Volume per atom, shear modulus and transverse speed of sound of crystals of space group P6_3/mmc: calculated values

The table below gives the volume per atom, shear modulus and transverse speed of sound of 13 crystals of space group P6_3/mmc, calculated with MACE-MPA-0 in MACE 0.3.16.

```
crystal	volume per atom (Å³)	shear modulus (GPa)	transverse speed of sound (km/s)
InPb2N	24.422	11	1.067
PbBiO2	20.282	27	1.720
LuAl3	18.692	31	2.341
LiAuGe	17.004	23	1.609
Li2AgP	15.827	24	2.463
Zr2RuC	15.703	57	2.706
Cu3Sn	14.501	34	1.955
GaRu2	14.089	41	1.955
Nb3AlC2	13.658	117	4.183
CuScO2	13.064	41	3.023
VCoGe	12.371	55	2.601
ScZn4AlO7	11.746	56	3.387
Nb4Al3C6	11.439	128	4.678
```

There is a general tendency for the transverse speed of sound to be lower where the volume per atom is larger. For Li2AgP and GaRu2 the tendency is reversed. The volume per atom is 15.827 Å³ for Li2AgP and 14.089 Å³ for GaRu2, while the transverse speed of sound is 2.463 km/s and 1.955 km/s, so that the transverse speed of sound of Li2AgP is higher despite its larger volume per atom. The largest volume per atom belongs to InPb2N (24.422 Å³), and the smallest volume per atom to Nb4Al3C6 (11.439 Å³).